## Silicon vacancies in crystals that contain germanium: outward shift of the neighbours and defect formation energy

10 silicon vacancies in crystals that contain germanium, each with its outward shift of the neighbours and defect formation energy. The numbers come from my PBE calculations in GPAW.

\begin{tabular}{lrrrr}
\hline
crystal & crystal structure & defect & mean outward shift of neighbours (Å) & defect formation energy (eV) \\
\hline
Si11Ge & P-4m2 & Si vacancy (site 3 of 6), cell of 47 atoms & -0.11 & 3.4 \\
SiGe & C2/m & Si vacancy (site 2 of 3), cell of 35 atoms & -0.14 & 3.1 \\
Si7Ge5 & P3m1 & Si vacancy (site 4 of 7), cell of 47 atoms & -0.10 & 3.0 \\
Si4Ge & Cm & Si vacancy (site 7 of 8), cell of 29 atoms & -0.20 & 3.6 \\
Si3Ge5 & Cm & Si vacancy (site 1 of 6), cell of 31 atoms & -0.13 & 2.0 \\
Si2Ge3Sn & P3m1 & Si vacancy (site 2 of 2), cell of 23 atoms & -0.19 & 2.0 \\
Si2Ge & I-4m2 & Si vacancy (next to 4 Ge), cell of 29 atoms & -0.29 & 2.8 \\
Si5Ge7 & Cm & Si vacancy (site 4 of 5), cell of 35 atoms & -0.25 & 2.6 \\
Si5Ge2C3 & Cm & Si vacancy (site 5 of 5), cell of 29 atoms & 0.04 & -0.1 \\
Si5Ge3 & C2/c & Si vacancy (site 2 of 3), cell of 31 atoms & -0.17 & 3.0 \\
\hline
\end{tabular}

Of all entries, the Si vacancy in Si4Ge has the highest defect formation energy (3.6 eV) and the Si vacancy in Si5Ge2C3 the lowest (-0.1 eV). Sorting by outward shift of the neighbours gives no clear order in the defect formation energy.

Defect energies are for neutral defects, with atoms exchanged with the pure elements.